Here we collect calculated distance to the site's neighbours and substitution energy for 9 silicon-doped crystals. The calculations used PET-OMAD-S and were run in UPET 0.3.1.

| crystal | crystal structure | defect | mean distance to neighbours (Å) | substitution energy (eV) |
|---|---|---|---|---|
| TiAl4Cu | I4/mmm | Si-doped, cell of 24 atoms | 2.63 | -0.59 |
| Ta3Al5 | P4/mmm | Si-doped, cell of 32 atoms | 2.82 | 0.09 |
| MgAl2Cu | Cmcm | Si-doped, cell of 32 atoms | 2.82 | 0.15 |
| Ga2InBi2Sb | P3m1 | Si-doped, cell of 24 atoms | 2.74 | 0.74 |
| Al2Ga5Sb7 | Imm2 | Si-doped, cell of 28 atoms | 2.61 | 0.77 |
| GaInSbAs | P3m1 | Si-doped, cell of 36 atoms | 2.49 | 0.77 |
| AlCuPt2 | P4/mmm | Si-doped, cell of 32 atoms | 2.67 | 0.99 |
| AlGa5P6 | C222 | Si-doped, cell of 24 atoms | 2.36 | 1.62 |
| Al2GaP3 | Imm2 | Si-doped, cell of 30 atoms | 2.39 | 2.01 |

The distance to the site's neighbours and the substitution energy tend to move in opposite directions here: a larger distance to the site's neighbours usually comes with a lower substitution energy. Compare Si-doped MgAl2Cu with Si-doped TiAl4Cu. Although Si-doped MgAl2Cu has the larger distance to the site's neighbours (2.82 Å versus 2.63 Å), its substitution energy of 0.15 eV is higher than the -0.59 eV of Si-doped TiAl4Cu. Of all the crystals listed, Si-doped Al2GaP3 has the highest substitution energy, at 2.01 eV. The lowest value belongs to Si-doped TiAl4Cu, at -0.59 eV. The mean substitution energy is 1.18 eV for the 5 crystals that contain gallium and 0.16 eV for all others. Each defect is neutral, and its energy is taken relative to the pure elements with which atoms are exchanged.